# Mean nearest-neighbour distance, density and formation energy of crystals of space group P-3m1

13 crystals of space group P-3m1 listed. Their mean nearest-neighbour distance, density and formation energy were calculated with MACE-MPA-0, run in MACE 0.3.16. Mean atomic mass was taken from the chemical formula. No calculation involved.

```
crystal,mean nearest-neighbour distance (Å),mean atomic mass (u),density (g/cm³),formation energy (eV/atom)
Sn3SeS2,2.949,83.2,5.3,-0.41
CaZn2Sb2,2.820,82.9,5.2,-0.46
Zn2Cd4Se3S3,2.734,76.1,6.1,-0.45
ZnPtSe2,2.706,104.6,8.8,-0.18
La2SeO2,2.545,77.8,6.2,-3.24
Rh3Si2,2.423,73.0,8.6,-0.82
NiSi2,2.372,38.3,5.0,-0.10
HfNbC2,2.318,73.9,9.8,-0.33
Ti2InN3,2.182,42.1,6.5,-0.97
NbV2B3,2.181,37.9,5.9,-0.46
CrWMo2N4,2.136,60.5,10.4,-0.40
CrMoC2,2.105,43.0,7.5,0.04
Mg2SnO4,2.004,33.0,4.4,-2.21
```

Crystals with a larger mean nearest-neighbour distance mostly have a higher mean atomic mass too. Not without exceptions. One case that does not fit: NiSi2 against CrWMo2N4. The mean nearest-neighbour distance of NiSi2 is larger (2.372 Å against 2.136 Å). Its mean atomic mass is lower (38.3 u against 60.5 u). The mean nearest-neighbour distance of Sn3SeS2 is the largest here, 2.949 Å. That of Mg2SnO4 is the smallest, 2.004 Å.